### Table of density of states near the Fermi level, change in volume per atom and distance to the site's neighbours for point defects in crystals that contain silicon

For 7 point defects in crystals that contain silicon, the density of states near the Fermi level, change in volume per atom and distance to the site's neighbours below were calculated with PBEsol using the unnamed plane-wave code.

\begin{tabular}{lrrrrr}
\hline
crystal & crystal structure & defect & DOS within 0.4 eV of the Fermi level (states/eV per atom) & change in volume (\%) & mean distance to neighbours (Å) \\
\hline
SiSn & Cm & 25\% Ga & 0.23 & -6.38 & 2.4527 \\
CoNiSi4 & P4/mmm & Fe-doped, cell of 24 atoms & 0.27 & -0.19 & 2.2884 \\
CoSi2 & fluorite & 6.25\% Cd & 0.44 & 3.14 & 2.4439 \\
Ta3NiSi4 & Pm & 12.5\% As & 0.50 & 1.48 & 2.5896 \\
Cr3Si & Pm-3n & 4.17\% Nb & 0.67 & 1.99 & 2.6518 \\
ThSi & Pnma & La-doped, cell of 32 atoms & 0.77 & 0.25 & 3.1095 \\
Co3Si & P6\_3/mmc & Sb-doped, cell of 24 atoms & 1.37 & 3.35 & 2.5180 \\
\hline
\end{tabular}

The highest density of states near the Fermi level belongs to Sb-doped Co3Si (1.37 states/eV per atom), the lowest density of states near the Fermi level to SiSn with 25% Ga (0.23 states/eV per atom). A larger change in volume per atom tends to go with a higher density of states near the Fermi level. The tendency fails for CoSi2 with 6.25% Cd compared with La-doped ThSi: change in volume per atom 3.14 % against 0.25 %, yet density of states near the Fermi level 0.44 states/eV per atom against 0.77 states/eV per atom, so its density of states near the Fermi level is lower despite its larger change in volume per atom.